Crystals of three elements: band gap and net spin moment per atom

This table holds calculated values of the band gap and net spin moment per atom for 8 crystals of three elements. The calculations were done in GPAW at the LDA+U level. Before these calculations, the structures were relaxed with a different method, rev-vdW-DF2. The mean atomic mass is simply worked out from the formula, so it is not a result of the calculations.

| crystal | band gap (eV) | mean atomic mass (u) | net moment per atom (μB) |
|---|---|---|---|
| MnOF (Pnma) | 0.4 | 30 | 1.33 |
| MnSeO4 (Cmcm) | 0.9 | 33 | 0.83 |
| MnSeO4 (Pnma) | 0.9 | 33 | 0.83 |
| FeClO (Pmmn) | 1.0 | 36 | 1.67 |
| FeH2O2 (P-3m1) | 1.5 | 18 | 0.80 |
| NiSiF6 (P4/mmm) | 1.6 | 25 | 0.25 |
| VPbO3 (P4mm) | 2.0 | 61 | 0.00 |
| Cr2Cl3F3 (R3) | 2.7 | 33 | 0.75 |

There is a general tendency for the net spin moment per atom to be smaller in crystals whose band gap is larger. Compare FeClO with MnSeO4 (Cmcm). Although the band gap of FeClO (1.0 eV) is larger than that of MnSeO4 (Cmcm) (0.9 eV), the net spin moment per atom of FeClO (1.67 μB) is larger than that of MnSeO4 (Cmcm) (0.83 μB). The largest net spin moment per atom in the table belongs to FeClO (1.67 μB). The smallest net spin moment per atom belongs to VPbO3 (0.00 μB).